### Calculated volume per atom and formation energy of crystals that contain tellurium

Calculations with r2SCAN+D3(BJ) in the unnamed plane-wave code gave the volume per atom and formation energy shown here for 10 crystals that contain tellurium.

| crystal | structure | volume per atom (Å³) | formation energy (eV/atom) |
|---|---|---|---|
| Te2C | Pnma | 34.9 | 1.12 |
| Tl2GeTe | I-42d | 34.6 | 0.06 |
| GaInGe2Te6 | P312 | 31.0 | -0.21 |
| Bi3SbTe2Se4 | Cm | 30.4 | -0.34 |
| Zn4Hg2Te3Se3 | P3m1 | 27.3 | -0.48 |
| GaCuTe2 | I-42d | 26.8 | -0.31 |
| W3MoTe4S4 | Pm | 22.4 | -0.50 |
| PtTeSe | P3m1 | 22.4 | -0.41 |
| Pt6Te6Se5S | P31m | 22.2 | -0.40 |
| Pt2TeS3 | P-3m1 | 20.9 | -0.47 |

The table shows a tendency for the volume per atom to be larger in crystals whose formation energy is higher. The tendency does not hold in every case. Compare Pt6Te6Se5S and Zn4Hg2Te3Se3: the former has the higher formation energy (-0.40 eV/atom against -0.48 eV/atom), but its volume per atom is smaller (22.2 Å³ against 27.3 Å³). Across the table, the formation energy ranges from -0.50 eV/atom for W3MoTe4S4 to 1.12 eV/atom for Te2C.